Work function and density of states near the Fermi level of films with (010) faces

I calculated the work function and density of states near the Fermi level of 15 films with (010) faces with LDA, using CP2K, and the table lists the results. Before these calculations I relaxed the crystal structures with a different method, PBE.

```
crystal           crystal structure    film  work function (eV)  DOS within 0.2 eV of the Fermi level (states/eV per atom)
CoNiB2(010)                  Pmc2_1  11.7 Å                 5.3                                                      0.544
Ni2PI(010)                       Cm   5.6 Å                 5.0                                                      0.690
TiMo2(010)                     Fmmm   9.1 Å                 4.9                                                      1.106
Ni3Te2(010)                  P2_1/m   5.7 Å                 4.7                                                      0.967
Ni2SiGe(010)                 Pmn2_1  16.0 Å                 4.7                                                      0.463
CoNiGe2(010)                 Pmn2_1  21.3 Å                 4.7                                                      0.630
Si3Ge3Sn2C2(010)                 Cm   7.5 Å                 4.6                                                      0.165
Al3Ag(010)                     P2/c  11.5 Å                 4.4                                                      0.375
CoNiSi2(010)                 Pmc2_1  17.5 Å                 4.2                                                      0.432
TiNiGe2(010)                 Pmn2_1  11.8 Å                 4.0                                                      0.593
ZrNi(010)                      Cmcm  15.0 Å                 3.9                                                      0.913
Mo2AsP(010)                  Pmc2_1  19.2 Å                 3.8                                                      0.634
Zr2NiP(010)                  P2_1/m   5.5 Å                 3.8                                                      1.171
ZrTi3N4(010)                   C2/m   7.7 Å                 3.4                                                      0.530
Ca2AgSi(010)                   Amm2   3.9 Å                 2.5                                                      0.725
```

Of the crystals listed, CoNiB2(010) has the largest work function, 5.3 eV, and Ca2AgSi(010) the smallest, 2.5 eV. Knowing the work function of a crystal in this table tells little about its density of states near the Fermi level. Averaged over the 3 crystals that contain zirconium, the work function comes to 3.7 eV, against 4.4 eV for the rest.